Calculated refractive index, volume per atom, Debye temperature and Poisson's ratio of crystals that contain scandium

Below are the refractive index, volume per atom, Debye temperature and Poisson's ratio of 12 crystals that contain scandium. None of these numbers comes from experiment. They were all calculated in the unnamed code at the PBEsol level.

```
crystal,structure,long-wavelength refractive index,volume per atom (Å³),elastic Debye temperature (K),Poisson's ratio
Sc2NbSbO8,Cm,2.087,13.643,480.44,0.35
YScAlGaN4,Pm,2.521,13.133,425.57,0.38
ScAlSb2O6,R3m,2.260,12.816,396.64,0.32
YScInN3,P3m1,3.063,12.646,578.32,0.26
ScAl2InN4,P3m1,2.443,12.594,541.03,0.33
LuSc2AlO6,P-6m2,2.100,11.841,511.30,0.33
YScAlGaN4,Cm,2.940,11.378,555.22,0.17
Sc3GaIn2N6,C2/m,3.018,11.343,610.70,0.27
Sc3AlInN5,Cm,3.014,10.902,763.26,0.23
Sc2AlGaO6,P-6m2,2.074,10.635,700.14,0.30
ScZnAlO4,Imma,2.023,10.592,659.84,0.29
ScAl3O6,R-3,1.891,9.819,856.80,0.24
```

The Debye temperature and the volume per atom tend to move in opposite directions in this table. A crystal with a higher Debye temperature will most often have a smaller volume per atom. A few may break the pattern. Here is a case that breaks the rule. Sc2NbSbO8 has a Debye temperature of 480.44 K, ScAlSb2O6 one of 396.64 K. So the Debye temperature is higher for Sc2NbSbO8. Its volume per atom is 13.643 Å³, though, and that is larger than 12.816 Å³ for ScAlSb2O6. YScInN3 and LuSc2AlO6 likewise go against the tendency. With 578.32 K, YScInN3 has a higher Debye temperature than LuSc2AlO6, which has 511.30 K. But the volume per atom of YScInN3 is larger: 12.646 Å³, compared with 11.841 Å³ for LuSc2AlO6. Not all of these crystals may be possible to make. Calculations of this kind do not show it, and some exist only on paper.